Using PBE as implemented in VASP 6.6.1, the distance to the site's neighbours and change in volume per atom of 7 point defects in crystals that contain titanium were calculated. The results are shown below.

| crystal | crystal structure | defect | mean distance to neighbours (Å) | change in volume (%) |
|---|---|---|---|---|
| TiSi | Pnma | 12.5% Ge | 2.621 | 1.052 |
| Ti3CN2 | P-3m1 | 25% P | 2.522 | 9.213 |
| TiN | I4/mmm | Mo-doped, +2.25% biaxial strain in the (001) plane, cell of 32 atoms | 2.192 | 0.192 |
| TiAl2 | I4_1/amd | Pb-doped, cell of 24 atoms | 2.928 | 2.802 |
| Ti2Si3C5 | R3m | 16.7% P | 1.886 | -0.644 |
| Ti2CuS4 | spinel | 6.25% Cl | 2.594 | 0.723 |
| HfTiPb2O6 | Pmm2 | 16.7% Cl | 2.875 | 18.063 |

Where the distance to the site's neighbours is larger, the change in volume per atom is mostly larger as well. TiSi with 12.5% Ge goes against this trend. Its distance to the site's neighbours is larger than that of Ti3CN2 with 25% P, 2.621 Å against 2.522 Å. Yet its change in volume per atom is smaller, 1.052 % against 9.213 %.